Calculation of Young's modulus, Poisson's ratio and band gap for crystals that contain sulfur

The table lists the Young's modulus, Poisson's ratio and band gap of 10 crystals that contain sulfur, as calculated at the PBEsol+D3(BJ) level with SIESTA.

```
crystal,structure,Young's modulus (GPa),Poisson's ratio,band gap (eV)
Cs4SeS4,P-43m,22.19,0.32,1.4
MgCd3S4,P-43m,41.16,0.39,1.8
MgCdS2,P-4m2,44.89,0.38,2.2
Zn4Te2SeS,P-42m,60.80,0.33,1.1
Ga4TeSeS2,P3m1,63.98,0.24,0.2
Ga2SeS,P-6m2,64.53,0.23,1.1
MgZnIn4S8,F-43m,67.05,0.35,1.5
Zn4CdSe3S2,I-4m2,70.19,0.34,1.4
Zn4TeSeS2,P-42m,72.17,0.33,1.3
Zn4SeS3,P-43m,88.20,0.32,2.1
```

A tendency is observed for the Poisson's ratio to be higher where the band gap is larger. Zn4SeS3 goes against this: its band gap is larger than that of Zn4CdSe3S2 (2.1 eV against 1.4 eV), yet its Poisson's ratio is lower (0.32 against 0.34). When the crystals are divided according to whether they contain tellurium, mean band gaps of 0.9 eV (for the 3 that do) and 1.6 eV (for the others) are found. The band gap ranges from 0.2 eV for Ga4TeSeS2 to 2.2 eV for MgCdS2. With PBEsol+D3(BJ), band gaps are generally obtained smaller than the measured values. It should be kept in mind that the synthesis of all these crystals is not demonstrated by such calculations, and some are known only on paper.